Band gap and volume per atom for a set of crystals that contain sulfur

This table holds calculated band gap and volume per atom for 8 crystals that contain sulfur. The method is PBEsol, the program Quantum ESPRESSO.

| crystal | band gap (eV) | volume per atom (Å³) |
|---|---|---|
| SiS2 (Cc) | 2.63 | 22.9 |
| Na3TaS4 (I-43m) | 2.13 | 22.2 |
| TiSnPb2S6 (Amm2) | 1.01 | 27.2 |
| TiPbSO2 (Pmm2) | 0.55 | 16.0 |
| Sn2Se3S (R-3m) | 0.15 | 25.6 |
| Fe2S3 (R-3c) | 0.00 | 13.1 |
| YInMoGeS8 (I-4m2) | 0.00 | 23.8 |
| Pb4TeS3 (Pm-3m) | 0.00 | 27.7 |

At 27.7 Å³, the volume per atom of Pb4TeS3 is the largest in the table. At 13.1 Å³, that of Fe2S3 is the smallest. In this table, band gap and volume per atom show no clear relation.

As a rule, PBEsol underestimates band gaps relative to measurement.